In the following table I have gathered the volume per atom, density and formation energy of 15 crystals that contain manganese, which were obtained from PET-OMat-S calculations carried out in UPET.

| crystal | volume per atom (Å³) | density (g/cm³) | formation energy (eV/atom) |
|---|---|---|---|
| Mn2Fe3Co3 (Pmm2) | 10.3 | 9.20 | 0.03 |
| NdMn2Si2 (I4/mmm) | 16.5 | 6.26 | −0.60 |
| Mn6GeSn (P4/mmm) | 12.9 | 8.37 | 0.00 |
| Cs2MnPtI6 (P-3m1) | 41.4 | 5.13 | −0.86 |
| TaMnB4 (Pmmm) | 8.6 | 8.98 | −0.44 |
| ScTaMn4 (P-6m2) | 13.4 | 9.18 | −0.22 |
| NaMnP (P4/nmm) | 16.7 | 3.60 | −0.48 |
| MnAlRu2 (Heusler) | 13.2 | 8.91 | −0.40 |
| YMn2Sb2 (P-3m1) | 24.4 | 6.02 | −0.26 |
| Mn15Co (Pm-3m) | 11.4 | 8.05 | 0.05 |
| MnGaS2I (P2/m) | 25.2 | 4.15 | −0.32 |
| Mn2Fe2CoNi (P4mm) | 11.7 | 8.04 | 0.06 |
| Y2Mn2N3Cl3 (P-6m2) | 18.1 | 4.01 | −1.00 |
| MnNi4Pd2Pt (P4mm) | 12.9 | 11.20 | −0.08 |
| Mn2NiPdSb2 (P-62m) | 17.5 | 8.19 | −0.06 |

There is a tendency in the table for a larger volume per atom to go together with a lower density, even if not every crystal fits it. ScTaMn4 does not follow this trend, however: its volume per atom is larger than that of Mn15Co (13.4 Å³ against 11.4 Å³), yet its density, 9.18 g/cm³, is higher than the 8.05 g/cm³ of Mn15Co. It may seem surprising that ScTaMn4 is denser than Mn15Co even though its volume per atom is larger. The explanation is that the mean atomic mass of ScTaMn4 is 74.3 u, against 55.2 u for Mn15Co, and since density is mean atomic mass over volume per atom, the heavier atoms more than make up for the extra space. Likewise, when Cs2MnPtI6 is compared with NaMnP, the volume per atom is larger for Cs2MnPtI6 (41.4 Å³ rather than 16.7 Å³), and yet its density is higher (5.13 g/cm³ rather than 3.60 g/cm³). Although Cs2MnPtI6 has the larger volume per atom, it is the denser of the two. This is because its atoms are heavier on average, at 127.7 u compared with 36.3 u for NaMnP, and density is the mean atomic mass divided by the volume per atom.